The following table gives formation energies for 12 crystals that contain tin. The values were obtained with PBEsol, as implemented in VASP. Mean atomic masses are obtained from the chemical formula, not from the calculations. The calculations leave open whether all of these crystals can be made. Some of them have only been proposed on paper.

| crystal | formation energy (eV/atom) | mean atomic mass (u) |
|---|---|---|
| Al2Sn (P6_222) | 0.1483 | 57.56 |
| In4Au4SnSb3 (Amm2) | -0.1278 | 144.26 |
| TiSnC2 (R-3m) | 0.4226 | 47.65 |
| SiGe3Sn2 (Cm) | 0.0607 | 80.57 |
| CdSnTeS (P3m1) | -0.2630 | 97.69 |
| PtIr3Sn4 (R3) | -0.1607 | 155.82 |
| CuAg2Sn3 (R-3c) | 0.0008 | 105.90 |
| AlGaIn2Sn8P4 (P-6m2) | 0.0227 | 87.50 |
| Ge2Sn4Te3Se3 (P3m1) | -0.2939 | 103.32 |
| Cd2GeSnAs4 (I-4) | -0.0659 | 89.48 |
| SiGe8Sn6C5 (Pm) | 0.6338 | 69.07 |
| SnPb3Se4 (P4/mmm) | -0.5125 | 132.02 |

- As a tendency, the formation energy is lower for the crystals with a higher mean atomic mass.
- In4Au4SnSb3 does not follow this tendency: its mean atomic mass is higher than that of Ge2Sn4Te3Se3 (144.26 u compared with 103.32 u), yet its formation energy is higher (-0.1278 eV/atom compared with -0.2939 eV/atom).
- Among these crystals, the formation energy is highest for SiGe8Sn6C5, at 0.6338 eV/atom, and lowest for SnPb3Se4, at -0.5125 eV/atom.